Degree of spin polarisation near the Fermi level, density and mean nearest-neighbour distance of crystals that contain ruthenium

The table lists the degree of spin polarisation near the Fermi level, density and mean nearest-neighbour distance of 6 crystals that contain ruthenium, calculated with PBE in the unnamed code.

```
crystal	structure	degree of spin polarisation (%)	density (g/cm³)	mean nearest-neighbour distance (Å)
TiRuPb2O6	Fm-3m	99.1	8.730	2.1469
ZrRuPb2O6	P4/mmm	59.7	8.510	2.1834
BaRuO3	cubic perovskite	6.0	7.189	2.1897
CaRuO3	cubic perovskite	9.6	5.215	2.1223
Ca2TiRuO6	I4/m	100.0	4.670	2.0562
Ca2TiRuO6	Fm-3m	89.9	4.573	2.1020
```

The largest mean nearest-neighbour distance in the table belongs to BaRuO3 (2.1897 Å), the smallest to Ca2TiRuO6 (I4/m) (2.0562 Å). As the degree of spin polarisation near the Fermi level rises, the mean nearest-neighbour distance mostly drops, though not in every case. TiRuPb2O6 runs against this trend: its degree of spin polarisation near the Fermi level is higher than that of CaRuO3 (99.1 % against 9.6 %), yet its mean nearest-neighbour distance, at 2.1469 Å, is larger than the 2.1223 Å of CaRuO3.